### Computed maximum shift of a host atom and defect formation energy of point defects in crystals that contain germanium

This table covers 15 point defects in crystals that contain germanium. Their maximum shift of a host atom and defect formation energy were obtained from calculations with PET-MAD-S 1.6 in UPET.

```
crystal     crystal structure                                                       defect  max. shift of a host atom (Å)  defect formation energy (eV)
MgGeN2                   R-3m                                 Mg vacancy, cell of 27 atoms                          0.081                          4.94
SiGe2Pb                  P3m1  Si-on-Ge antisite (next to 3 Ge and 1 Pb), cell of 32 atoms                          0.063                          0.23
MoSiGe                   I4mm                             C interstitial, cell of 28 atoms                          0.215                          3.76
Ge7Sn                     R3m            Sn-on-Ge antisite (site 6 of 7), cell of 32 atoms                          0.130                          0.21
Si5Ge7                   P3m1                   Si vacancy (site 4 of 5), cell of 47 atoms                          0.322                          2.71
Ge3C                     P3m1                   Ge vacancy (site 4 of 6), cell of 31 atoms                          2.135                          1.49
Si2Ge9Sn                 P3m1            Ge-on-Si antisite (site 1 of 2), cell of 36 atoms                          0.052                         −0.07
Ti4Si3Ge                 Fmmm   Si vacancy (next to 2 Ge, 2 Si and 8 Ti), cell of 31 atoms                          0.116                          1.48
Si4Ge2SnC3               P3m1                    C vacancy (site 2 of 3), cell of 29 atoms                          1.334                          1.35
Ge5Sn3                    R3m                   Sn vacancy (site 1 of 3), cell of 31 atoms                          0.418                          2.87
Si9GeSn2                 P31m                            Ge interstitial, cell of 37 atoms                          0.104                          2.93
W4Si7Ge                  Amm2                   Si vacancy (site 4 of 5), cell of 35 atoms                          0.160                          1.68
SiGe6Sn3                  R3m                            Li interstitial, cell of 31 atoms                          0.117                         −0.33
Si5Ge2                    R3m                   Ge vacancy (site 1 of 4), cell of 41 atoms                          2.111                          3.12
Si4Ge3SnC2                 Cm                   C vacancy (next to 2 Si), cell of 29 atoms                          0.629                          0.89
```

Across the table, the maximum shift of a host atom and the defect formation energy vary without a recognizable connection. The Mg vacancy in MgGeN2 shows the highest defect formation energy in the table (4.94 eV), while the Li interstitial in SiGe6Sn3 shows the lowest defect formation energy (−0.33 eV). The defects are neutral, and their energies refer to atoms exchanged with the pure elements.